The table lists 8 crystals of four elements with their entropy at 298 K and volume per atom. We calculate all values with PET-OMAD-S in UPET.

```
crystal              entropy at 298 K (J/(K·mol of atoms))  volume per atom (Å³)
AlCu3Rh2O6 (C2/m)                                       19                  11.0
ScZrCo4Si4 (Cmmm)                                       22                  13.2
ScHfNi4Si4 (Cmmm)                                       25                  13.4
LaYRu4Si4 (Cmmm)                                        27                  16.8
Li2Zn2AsP (P-4m2)                                       27                  16.0
BaScGeH (P-6m2)                                         30                  22.1
TaNb3Ru4Sb4 (P-43m)                                     32                  19.1
Mg2AgPdSb2 (P-4m2)                                      37                  21.5
```

The entropy at 298 K ranges from 19 J/(K·mol of atoms) for AlCu3Rh2O6 to 37 J/(K·mol of atoms) for Mg2AgPdSb2. The entropy at 298 K and the volume per atom tend to rise together. A higher entropy at 298 K usually goes with a larger volume per atom. An exception is TaNb3Ru4Sb4 against BaScGeH. Its entropy at 298 K is higher (32 J/(K·mol of atoms) against 30 J/(K·mol of atoms)), yet its volume per atom is smaller (19.1 Å³ against 22.1 Å³).